Crystals that contain bromine, with calculated effective electron mass and effective hole mass

The table below gives effective electron mass and effective hole mass for 6 crystals that contain bromine, calculated with PBE using CP2K 2026.2. The atomic positions and cell shapes were taken from a prior relaxation with rev-vdW-DF2. The mean atomic mass is included for reference. It follows from the formula and involves no calculation of the crystal.

| crystal | mean atomic mass (u) | electron mass (mₑ) | hole mass (mₑ) |
|---|---|---|---|
| Sn2AsBr (Pmn2_1) | 98 | 0.220 | 0.299 |
| LuSBr (Pmmn) | 96 | 0.597 | 0.493 |
| NiIBr (R3m) | 88 | 2.102 | 0.698 |
| GaSBr (Pmmn) | 61 | 0.658 | 0.700 |
| Ga2PBr (P-6m2) | 63 | 0.765 | 0.867 |
| GeSnI2Br2 (R3m) | 101 | 0.365 | 2.009 |

The effective electron mass and the mean atomic mass mostly move in opposite directions: a larger effective electron mass usually comes with a lower mean atomic mass. NiIBr and GaSBr go against this tendency. NiIBr has the larger effective electron mass of the two (2.102 mₑ against 0.658 mₑ), yet its mean atomic mass (88 u) is higher than that of GaSBr (61 u). NiIBr has the largest effective electron mass in the table, at 2.102 mₑ. The smallest effective electron mass belongs to Sn2AsBr, at 0.220 mₑ.